### Results for crystals of three elements: degree of spin polarisation near the Fermi level and net spin moment per atom

The table below holds the degree of spin polarisation near the Fermi level and net spin moment per atom of 6 crystals of three elements. All values were calculated with vdW-DF2 in SIESTA 5.4.2. The calculations start from structures relaxed earlier with rev-vdW-DF2.

| crystal | structure | degree of spin polarisation (%) | net moment per atom (μB) |
|---|---|---|---|
| Mn2SbP2 | P6_3/mmc | 30 | 0.837 |
| V2TeSe2 | R3m | 95 | 0.809 |
| LiFeI4 | C2/m | 10 | 0.735 |
| NbFeS4 | P-6m2 | 16 | 0.259 |
| VReSe4 | P-6m2 | 19 | 0.196 |
| VWSe4 | P-6m2 | 47 | 0.160 |

The degree of spin polarisation near the Fermi level of V2TeSe2, 95 %, is the highest in the table, and that of LiFeI4, 10 %, is the lowest. No evident pattern links the degree of spin polarisation near the Fermi level to the net spin moment per atom among these crystals. Among the crystals, 3 contain selenium. Their mean degree of spin polarisation near the Fermi level is 54 %, that of the others 19 %.